Below are the mean nearest-neighbour distance, density and formation energy of 8 crystals that contain molybdenum. All values come from calculations with PBE+D3(BJ) in GPAW.

| crystal | mean nearest-neighbour distance (Å) | density (g/cm³) | formation energy (eV/atom) |
|---|---|---|---|
| Mo4TeSeS6 (P3m1) | 2.44 | 5.9 | -0.8578 |
| ReMoSe3S (P3m1) | 2.48 | 8.1 | -0.4630 |
| HfMoTeS3 (P3m1) | 2.53 | 6.8 | -0.9361 |
| YMoSe3 (P3m1) | 2.55 | 5.5 | -0.7856 |
| ReWMo2S8 (P-6m2) | 2.40 | 6.6 | -0.8473 |
| WMoSeS3 (P3m1) | 2.43 | 7.0 | -0.9021 |
| Mo4Se7S (R3m) | 2.48 | 6.9 | -0.7245 |
| ReMoSe4 (P-3m1) | 2.52 | 8.5 | -0.3891 |

For these crystals, knowing the mean nearest-neighbour distance says little about the formation energy.